### Results for crystals that contain arsenic: density of states near the Fermi level, density and mean nearest-neighbour distance

Using GPAW with PBE, we calculated the density of states near the Fermi level, density and mean nearest-neighbour distance of 11 crystals that contain arsenic. The table summarizes the values. As a rule, PBE produces slightly larger volumes than measured, and the densities come out correspondingly low.

| crystal | structure | DOS within 0.2 eV of the Fermi level (states/eV per atom) | density (g/cm³) | mean nearest-neighbour distance (Å) |
|---|---|---|---|---|
| BaRu2As2 | I4/mmm | 0.4 | 7.452 | 2.6512 |
| Cu2PbAsP | P4mm | 0.4 | 6.823 | 2.5419 |
| MgRhAs2 | R3m | 0.6 | 4.810 | 2.4214 |
| CrFeAs2 | P-3m1 | 0.6 | 7.112 | 2.4476 |
| Na2Re2AsP | P4mm | 0.5 | 7.687 | 2.6417 |
| SrCr2As2 | I4/mmm | 0.7 | 5.617 | 2.6473 |
| ZrAs | rock salt | 0.5 | 6.772 | 2.7310 |
| WAs2 | C2/m | 0.4 | 10.667 | 2.5681 |
| TaAsTe4 | Cmmm | 0.4 | 6.787 | 2.7894 |
| In2SbAs | C222 | 0.4 | 6.865 | 2.9133 |
| CsKCr4As4 | C2/m | 0.3 | 5.377 | 2.6207 |

Knowing the density of states near the Fermi level of a crystal in this table says little about its density. Of the crystals in the table, WAs2 has the highest density, at 10.667 g/cm³, and MgRhAs2 has the lowest, at 4.810 g/cm³.